# Results for crystals of space group Cmcm that contain gold: density, mean nearest-neighbour distance and formation energy

Calculated density, mean nearest-neighbour distance and formation energy for 9 crystals of space group Cmcm that contain gold are given in the table. The calculations used PET-OMat-S as implemented in UPET.

\begin{tabular}{lrrr}
\hline
crystal & density (g/cm³) & mean nearest-neighbour distance (Å) & formation energy (eV/atom) \\
\hline
Au2Pt & 19.1 & 2.85 & 0.02 \\
AgAu2 & 15.5 & 2.93 & -0.06 \\
CuAgAu2Sn2 & 11.2 & 2.75 & -0.10 \\
Na2AuAs & 5.6 & 2.77 & -0.50 \\
CsAu2I3 & 5.8 & 3.02 & -0.62 \\
ThAu & 13.6 & 3.00 & -0.65 \\
CsAu2Br3 & 5.8 & 2.85 & -0.72 \\
Ca2AuN & 6.0 & 2.53 & -0.84 \\
CsAu2Cl3 & 5.2 & 2.70 & -0.84 \\
\hline
\end{tabular}

For CsAu2Cl3 −0.84 eV/atom, CsAu2Br3 −0.72 eV/atom, CsAu2I3 −0.62 eV/atom, with one element exchanged down the periodic table, the formation energy increases monotonically. Crystals with a higher density tend to have a higher formation energy as well, although the trend is not strict.

This does not hold for Ca2AuN and Na2AuAs. Although the density of Ca2AuN is higher (6.0 g/cm³ compared with 5.6 g/cm³), its formation energy is lower (−0.84 eV/atom compared with −0.50 eV/atom). For the 3 crystals that contain caesium, the formation energy averages −0.73 eV/atom. The remaining crystals average −0.35 eV/atom.